## Calculated values of ionisation energy, minimum direct gap and electron affinity for films that contain oxygen

The table lists the ionisation energy, minimum direct gap and electron affinity of 8 films that contain oxygen, calculated with HSE06 in the unnamed code. Before the properties were calculated, each structure had been relaxed at the PBEsol level.

| crystal | crystal structure | film | ionisation energy (eV) | minimum direct gap (eV) | electron affinity (eV) |
|---|---|---|---|---|---|
| Sr2Ca2Bi2O(100) | Imm2 | 4.8 Å | 2.81 | 0.97 | 1.832 |
| MgZnO2(010) | C2/m | 7.5 Å | 5.57 | 2.44 | 3.186 |
| Na2GaCoO4(010) | C2/m | 5.9 Å | 5.36 | 3.02 | 2.359 |
| MgGaInO4(11-20) | R3m | 8.4 Å | 6.94 | 3.35 | 3.588 |
| HfTiO4(001) | P2/c | 10.1 Å | 6.99 | 3.81 | 3.175 |
| SrTiO3(100) | I4/mcm | 11.0 Å | 7.28 | 4.10 | 3.214 |
| Cd2H2BrClO2(11-20) | P3m1 | 5.5 Å | 7.89 | 4.20 | 3.704 |
| La2MgHfSO5(11-20) | – | 11 Å, S at the surface | 7.71 | 4.23 | 3.479 |

The electron affinity tended to be larger where the ionisation energy was higher, with some exceptions. An exception was SrTiO3(100), whose ionisation energy of 7.28 eV exceeded the 6.94 eV of MgGaInO4(11-20), while its electron affinity of 3.214 eV was smaller than the 3.588 eV of MgGaInO4(11-20). Among these crystals, the electron affinity reached its maximum of 3.704 eV for Cd2H2BrClO2(11-20) and its minimum of 1.832 eV for Sr2Ca2Bi2O(100). The mean electron affinity was 3.418 eV among the 3 crystals that contain magnesium and 2.857 eV among those that did not.